Volume per atom and shear modulus for crystals of two elements

For 13 crystals of two elements, the table gives the volume per atom and shear modulus, as calculated with r2SCAN in VASP.

| crystal | structure | volume per atom (Å³) | shear modulus (GPa) |
|---|---|---|---|
| AlAs | rock salt | 18.182 | 43 |
| Si7Ge | Amm2 | 20.402 | 68 |
| PtSi | P4/nmm | 14.530 | 87 |
| SnSb | rock salt | 28.843 | 30 |
| CoNi3 | Cu3Au type | 10.582 | 72 |
| Si5Pb | P3m1 | 22.873 | 46 |
| YMg | CsCl type | 27.692 | 27 |
| MgTe | zinc blende | 33.706 | 14 |
| ZrS2 | Fd-3m | 23.830 | 30 |
| Rb2O | antifluorite | 25.733 | 11 |
| Si7C | Amm2 | 17.421 | 76 |
| MoC | rock salt | 10.371 | 172 |
| CeO | rock salt | 15.287 | 85 |

The volume per atom tends to be smaller where the shear modulus is higher. An exception: the shear modulus of SnSb is higher than that of Rb2O (30 GPa against 11 GPa), but its volume per atom is larger (28.843 Å³ against 25.733 Å³). Range of the volume per atom: from 10.371 Å³ for MoC to 33.706 Å³ for MgTe.